For 12 crystals that contain selenium, the formation energy and minimum direct gap shown below come from calculations with r2SCAN+D3(BJ), run in GPAW 26.7.0. Unlike the other columns, the mean atomic mass needs no calculation, since the formula alone fixes it.

| crystal | formation energy (eV/atom) | minimum direct gap (eV) | mean atomic mass (u) |
|---|---|---|---|
| Mo4SeS7 (Cm) | −1.032 | 1.5 | 57.27 |
| P8TeSe11 (P1) | −0.044 | 1.8 | 62.20 |
| GaSe (P-6m2) | −0.688 | 1.5 | 74.35 |
| GeAsSe (Pnna) | −0.206 | 1.9 | 75.51 |
| As2Se3 (C2/m) | −0.119 | 0.8 | 77.35 |
| TaGaSe2S2 (Pm) | −0.836 | 0.4 | 78.79 |
| ZrSe3 (P2_1/m) | −1.256 | 0.9 | 82.03 |
| Ga2InTeSe2 (Cm) | −0.569 | 0.9 | 89.97 |
| ZrPtSe4 (P2/m) | −0.913 | 0.7 | 100.36 |
| Sb4Te3Se3 (Cm) | −0.212 | 0.2 | 110.68 |
| Sb4Te5Se (P2/m) | −0.156 | 0.2 | 120.40 |
| Bi2Se2ICl (Pmn2_1) | −0.695 | 2.0 | 123.04 |

P8TeSe11 tops the list for formation energy with −0.044 eV/atom, while ZrSe3 comes last with −1.256 eV/atom. Knowing the mean atomic mass of a crystal here says little about its formation energy. With a mean atomic mass of 77.35 u against 78.79 u, As2Se3 and TaGaSe2S2 are close in that respect. Their formation energies are not, at −0.119 eV/atom and −0.836 eV/atom. The 4 crystals that contain tellurium have a mean formation energy of −0.245 eV/atom, the others one of −0.718 eV/atom.